Overview of the bulk modulus and c-axis thermal expansion coefficient at 300 K of crystals of space group P-6m2

The table below lists the bulk modulus and c-axis thermal expansion coefficient at 300 K of 8 crystals of space group P-6m2, which I calculated with PBEsol in VASP.

```
crystal  bulk modulus (GPa)  c-axis thermal expansion coefficient at 300 K (×10⁻⁶/K)
BaAgAs                52.85                                                       21
BaLiAs                37.52                                                       18
BaPdAs                68.07                                                       18
NiRu3                306.99                                                        7
TiNbC2               230.88                                                        5
VWN2                 376.70                                                        5
NbVN2                340.64                                                        4
ZrMoN2               300.57                                                      -17
```

The lowest bulk modulus in this set is that of BaLiAs (37.52 GPa), and the highest is that of VWN2 (376.70 GPa). In general, the bulk modulus is lower where the c-axis thermal expansion coefficient at 300 K is larger, though not in every case. The tendency does not hold for VWN2 and ZrMoN2. The c-axis thermal expansion coefficient at 300 K of VWN2 is larger (5 ×10⁻⁶/K, against -17 ×10⁻⁶/K for ZrMoN2). Its bulk modulus is higher (376.70 GPa, against 300.57 GPa). Separating the 3 crystals that contain barium from the rest gives mean bulk moduli of 52.81 GPa and 311.16 GPa, respectively.